**The outward shift of the neighbours, maximum shift of a host atom, defect formation energy and maximum gap near the Fermi level of nitrogen vacancies from calculation**

We calculated the outward shift of the neighbours, maximum shift of a host atom, defect formation energy and maximum gap near the Fermi level of 10 nitrogen vacancies with PBE in VASP. The table collects the results.

\begin{tabular}{lrrrrrr}
\hline
crystal & crystal structure & defect & mean outward shift of neighbours (Å) & max. shift of a host atom (Å) & defect formation energy (eV) & max. gap near the Fermi level (eV) \\
\hline
Si2GeN4 & P2\_1/m & N vacancy (site 3 of 4), cell of 27 atoms & -0.07 & 0.225 & 4.317 & 1.441 \\
GaIn5N6 & P3m1 & N vacancy (site 2 of 6), cell of 35 atoms & -0.07 & 0.098 & 1.308 & 0.274 \\
ScAl2In3N6 & P3m1 & N vacancy (next to 1 In and 3 Sc), cell of 35 atoms & -0.06 & 0.206 & 2.893 & 0.674 \\
Si3N4 & P31c & N vacancy (site 1 of 4), cell of 27 atoms & -0.05 & 0.194 & 3.460 & 1.460 \\
Ga3InN4 & Pm & N vacancy (site 3 of 4), cell of 31 atoms & -0.01 & 0.376 & 2.606 & 1.830 \\
GaN & wurtzite & N vacancy, +4.5\% biaxial strain in the (0001) plane, cell of 35 atoms & 0.00 & 0.161 & 3.308 & 1.753 \\
Si3Ge3N8 & R-3m & N vacancy (next to 3 Ge and 1 Si), cell of 27 atoms & 0.00 & 0.030 & 3.310 & 0.965 \\
Al3InN4 & Pm & N vacancy (site 3 of 4), cell of 31 atoms & 0.02 & 0.393 & 4.061 & 2.345 \\
Sc3InN4 & Pmmm & N vacancy (site 3 of 3), cell of 31 atoms & 0.03 & 0.152 & 2.142 & 0.453 \\
Sc6GaIn2N9 & P-31m & N vacancy (site 1 of 3), cell of 35 atoms & 0.05 & 0.221 & 2.038 & 0.653 \\
\hline
\end{tabular}

The crystals with a larger maximum gap near the Fermi level mostly also have a higher defect formation energy. Compared with the N vacancy in Si2GeN4, the N vacancy in Ga3InN4 has the larger maximum gap near the Fermi level (1.830 eV against 1.441 eV), yet its defect formation energy is lower, at 2.606 eV against 4.317 eV. Of all entries, the N vacancy in Al3InN4 has the largest maximum gap near the Fermi level and the N vacancy in GaIn5N6 the smallest maximum gap near the Fermi level, with 2.345 eV and 0.274 eV.